# Calculated band gaps of crystals of three elements

Calculations with rev-vdW-DF2 in Quantum ESPRESSO 7.5 were carried out for 10 crystals of three elements, and the resulting band gaps are tabulated below. Before the values were computed, the structures were relaxed with r2SCAN+D3(BJ). It should be kept in mind that the mean atomic mass depends only on the formula and is not a computed result.

```
crystal   structure  mean atomic mass (u)  band gap (eV)
ZrNb3S8       P-3m1                    52          0.000
ZrSnS4         P2/m                    56          0.000
Ga3InS4        P3m1                    57          1.188
ZrHf3S8       P-3m1                    74          0.925
ZrPt3S8       P-3m1                    78          0.757
Ga3InSe4       P3m1                    80          0.549
Zr3TaSe8       P2/m                    91          0.000
ReMoSe4       P-6m2                   100          0.000
Ga3InTe4       P3m1                   104          0.325
Zr3TaTe8       P2/m                   123          0.000
```

- The series Ga3InS4 1.188 eV, Ga3InSe4 0.549 eV, Ga3InTe4 0.325 eV may be considered. A single element is replaced by the next one down its group each time, and the band gap is found to decrease at every step.
- When the band gap is compared with the mean atomic mass, no consistent pattern is found for these crystals.
- For the 3 crystals that contain indium, the band gap averages 0.687 eV. The remaining crystals average 0.240 eV.